# Results for crystals that contain iron: net spin moments per atom

The table below lists the net spin moments per atom of 12 crystals that contain iron, which I calculated with PBEsol in Quantum ESPRESSO. The mean atomic mass did not need a calculation and simply followed from the chemical formula.

| crystal | net moment per atom (μB) | mean atomic mass (u) |
|---|---|---|
| Fe5Co2 (Fmmm) | 2.3 | 57 |
| Fe3B (Cmcm) | 1.4 | 45 |
| FeNi2 (P2/m) | 1.3 | 58 |
| HfFe2 (P6_3/mmc) | 1.0 | 97 |
| FeHO2 (Cmcm) | 1.0 | 22 |
| NaLiFe2F6 (Amm2) | 0.8 | 26 |
| Fe3Pt2Re3 (Amm2) | 0.4 | 140 |
| SrFePdGe2 (I-4m2) | 0.4 | 79 |
| TiFe2 (P6_3/mmc) | 0.4 | 53 |
| Sr2FeCuO6 (Fm-3m) | 0.3 | 39 |
| NaLa2FeO6 (R-3) | 0.3 | 45 |
| SrFeSnBi (I4/mmm) | 0.0 | 118 |

Across these crystals, knowing the mean atomic mass told little about the net spin moment per atom. Fe5Co2 had the largest net spin moment per atom in the table (2.3 μB), and SrFeSnBi had the smallest net spin moment per atom (0.0 μB). Similar mean atomic mass did not mean similar net spin moment per atom here: Fe5Co2 and FeNi2 had 57 u and 58 u, but 2.3 μB and 1.3 μB. For the 3 crystals that contain strontium, the net spin moment per atom averaged 0.2 μB, compared with 1.0 μB for the remaining ones.

Whether all of these crystals can be made was not something the calculations could show, and a few exist only on paper.